Crystals that contain niobium and their formation energies

Listed here are 7 crystals that contain niobium with their formation energies. The values come from calculations with PBE+D3(BJ), run in VASP. Being fixed by the formula, the mean atomic mass is listed for reference and was not calculated.

```
crystal      structure  mean atomic mass (u)  formation energy (eV/atom)
ZrHf2Nb2S10         Cm                 63.64                      −1.443
Nb3WSe4S4           P1                 75.56                      −0.939
Nb3W5Se8S8          P1                 86.92                      −0.842
Nb4Te2Se3S3       P3m1                 79.99                      −0.839
NbSbCl            P3m1                 83.37                      −0.547
NbMo3Te8            Pm                116.80                      −0.302
NbTe2             Pa-3                116.04                      −0.041
```

Of the crystals listed, NbTe2 has the highest formation energy, −0.041 eV/atom, and ZrHf2Nb2S10 the lowest, −1.443 eV/atom. Crystals with a higher mean atomic mass tend to have a higher formation energy as well.

Nb3W5Se8S8 runs against this tendency: its mean atomic mass of 86.92 u is higher than that of Nb4Te2Se3S3 (79.99 u), yet its formation energy, −0.842 eV/atom, is lower than the −0.839 eV/atom of Nb4Te2Se3S3. Averaged over the 4 crystals that contain sulfur, the formation energy is −1.016 eV/atom, against −0.297 eV/atom for the rest. Not all of these crystals need exist outside of calculations, since calculations of this kind do not show whether they can be made.